## Crystals that contain germanium: calculated mean nearest-neighbour distance, maximum zone-centre phonon frequency without LO shift and formation energy

Listed below are 10 crystals that contain germanium together with their mean nearest-neighbour distance, maximum zone-centre phonon frequency without LO shift and formation energy, as calculated with r2SCAN in the unnamed plane-wave code.

| crystal | structure | mean nearest-neighbour distance (Å) | max. phonon at Γ, no LO shift (cm⁻¹) | formation energy (eV/atom) |
|---|---|---|---|---|
| GeF3 | Fm-3m | 1.8568 | 629 | −2.397 |
| Mg2GeSnS6 | R3 | 2.4539 | 361 | −0.849 |
| Ti3NbGe2 | I4mm | 2.6406 | 362 | −0.611 |
| VRuGe | P-6m2 | 2.5293 | 292 | −0.237 |
| SiGeSn2 | P2_1/m | 2.5056 | 371 | 0.074 |
| Si6GeSn | P-42m | 2.4076 | 474 | 0.081 |
| TaGe | rock salt | 2.6139 | 237 | 0.084 |
| Si4GeC3 | P-43m | 1.9947 | 665 | 0.161 |
| CuGeAs | half-Heusler | 2.5794 | 148 | 0.176 |
| GeSnP2 | I-42d | 2.4568 | 353 | 0.179 |

There is a general tendency for the mean nearest-neighbour distance to be smaller where the maximum zone-centre phonon frequency without LO shift is higher. Compare Ti3NbGe2 with VRuGe. Although Ti3NbGe2 has the higher maximum zone-centre phonon frequency without LO shift (362 cm⁻¹ versus 292 cm⁻¹), its mean nearest-neighbour distance of 2.6406 Å is larger than that of VRuGe, which is 2.5293 Å. The mean nearest-neighbour distance spans a range from 1.8568 Å for GeF3 to 2.6406 Å for Ti3NbGe2.